For 16 crystals that contain phosphorus, elastic constant C44, maximum zone-centre phonon frequency without LO shift and volume per atom were calculated with PET-OMat-S, using UPET 0.3.1.

| crystal | structure | C44 (GPa) | max. phonon at Γ, no LO shift (cm⁻¹) | volume per atom (Å³) |
|---|---|---|---|---|
| Al3B2P5 | R3m | 52.54 | 706.28 | 17.15 |
| Ga3P2N | P3m1 | 47.91 | 548.66 | 17.75 |
| InBP2 | P3m1 | 45.19 | 679.45 | 18.12 |
| Si3P4 | P6_3/m | 33.90 | 519.81 | 21.78 |
| Ga5Sb2As2P | R3m | 29.96 | 334.56 | 25.66 |
| GaInAsP | P3m1 | 26.84 | 321.08 | 25.14 |
| Ga2In3As3P2 | R3m | 26.83 | 316.07 | 26.08 |
| In4SbAsP2 | R3m | 23.48 | 295.73 | 29.63 |
| In4Sb3P | P3m1 | 15.96 | 275.01 | 33.97 |
| Ga2InBi2P | P3m1 | 15.81 | 301.61 | 31.22 |
| In4BSb2P3 | R3m | 13.75 | 497.88 | 27.05 |
| Ca2SnPCl3 | P4/mmm | 10.59 | 233.85 | 27.34 |
| CsMg4P3 | P4/mmm | 8.48 | 350.97 | 25.63 |
| Mg3Hg3As2P | P-6 | 5.45 | 261.28 | 21.78 |
| AlSb2P3 | I-4m2 | 3.83 | 405.57 | 25.98 |
| CsHf2P2 | I4/mmm | 2.51 | 317.45 | 30.65 |

The largest volume per atom belongs to In4Sb3P (33.97 Å³), the smallest to Al3B2P5 (17.15 Å³). Where the volume per atom is larger, the maximum zone-centre phonon frequency without LO shift is usually lower. The trend fails for In4BSb2P3 against Mg3Hg3As2P. Volume per atom: 27.05 Å³ and 21.78 Å³. Maximum zone-centre phonon frequency without LO shift: 497.88 cm⁻¹ and 261.28 cm⁻¹. So In4BSb2P3 has the larger volume per atom, yet its maximum zone-centre phonon frequency without LO shift is higher. The 3 crystals that contain boron have a mean volume per atom of 20.77 Å³, the others one of 26.35 Å³. The volume per atom barely separates In4BSb2P3 from Ca2SnPCl3 (27.05 Å³, 27.34 Å³). The maximum zone-centre phonon frequency without LO shift does: 497.88 cm⁻¹ for In4BSb2P3, 233.85 cm⁻¹ for Ca2SnPCl3.